Calculations with PBEsol in the unnamed code give the maximum zone-centre phonon frequency without LO shift, formation energy and bulk modulus of the 18 crystals of space group R3m shown in the table.

```
crystal      max. phonon at Γ, no LO shift (cm⁻¹)  formation energy (eV/atom)  bulk modulus (GPa)
TaGeC2                                        630                        0.36              181.37
Ge11Pb3                                       259                        0.18               52.82
Si3Ge4Pb                                      378                        0.15               63.73
InBSbN                                        891                        0.09               95.90
Si9Ge5                                        488                        0.01               84.80
In4SbP3                                       314                       −0.13               58.09
Cu3AsSe3S                                     310                       −0.15               75.27
AlIn4As5                                      349                       −0.22               58.08
Al7Sb2As4P                                    427                       −0.33               66.85
Li4MgHg2Ge                                    362                       −0.34               42.28
Ga2CO                                         666                       −0.47              143.56
Al8As4P3N                                     467                       −0.48               82.97
TaNbMoC2                                      646                       −0.50              290.07
Mg2Hg2TeSe3                                   302                       −0.61               45.33
TiMoN                                         601                       −0.91              243.83
NaMoSO                                        510                       −1.18              101.58
Cs2TiBr3Cl3                                   319                       −1.81               11.16
HfTiPb2O6                                     802                       −2.47              139.68
```

The highest bulk modulus in the table belongs to TaNbMoC2, with 290.07 GPa. The lowest belongs to Cs2TiBr3Cl3, with 11.16 GPa. Crystals with a higher bulk modulus tend to have a higher maximum zone-centre phonon frequency without LO shift as well. Compare TiMoN and InBSbN: the bulk modulus is 243.83 GPa for TiMoN and 95.90 GPa for InBSbN, so TiMoN has the higher bulk modulus. Its maximum zone-centre phonon frequency without LO shift, however, is lower: 601 cm⁻¹ against 891 cm⁻¹. A further exception is Cu3AsSe3S. Its bulk modulus is higher than that of Li4MgHg2Ge (75.27 GPa against 42.28 GPa), yet its maximum zone-centre phonon frequency without LO shift is lower (310 cm⁻¹ against 362 cm⁻¹). The mean bulk modulus is 211.83 GPa over the 3 crystals that contain molybdenum and 80.13 GPa over the rest.